Below, the maximum gap near the Fermi level and maximum shift of a host atom are listed for 8 point defects in crystals that contain strontium. These values were obtained from calculations with PBEsol in Quantum ESPRESSO 7.5.

```
crystal     crystal structure                                                                  defect  max. gap near the Fermi level (eV)  max. shift of a host atom (Å)
SrAl2B2O7                 R32                                             B vacancy, cell of 35 atoms                                 3.6                          0.436
Sr2MnO4                I4/mmm                                        O interstitial, cell of 29 atoms                                 0.4                          0.312
SrLaGaO4                 I4mm                                     Sr-on-La antisite, cell of 35 atoms                                 3.6                          0.153
SrZrN2                   R-3m                                            Sr vacancy, cell of 51 atoms                                 0.6                          0.148
SrMgSe2                  R-3m  Mg vacancy, −1.5% biaxial strain in the (0001) plane, cell of 27 atoms                                 2.3                          0.150
SrMoSnO6                 P312                                       Sr interstitial, cell of 28 atoms                                 1.1                          0.327
Ba2SrTi3O9               Amm2                              Ti vacancy (site 1 of 2), cell of 29 atoms                                 2.2                          0.291
SrTiO3       cubic perovskite                                     Sr-on-Ti antisite, cell of 40 atoms                                 2.0                          0.158
```

The maximum shift of a host atom ranges from 0.148 Å for the Sr vacancy in SrZrN2 to 0.436 Å for the B vacancy in SrAl2B2O7. In this table, the maximum gap near the Fermi level does not follow the maximum shift of a host atom in any clear way.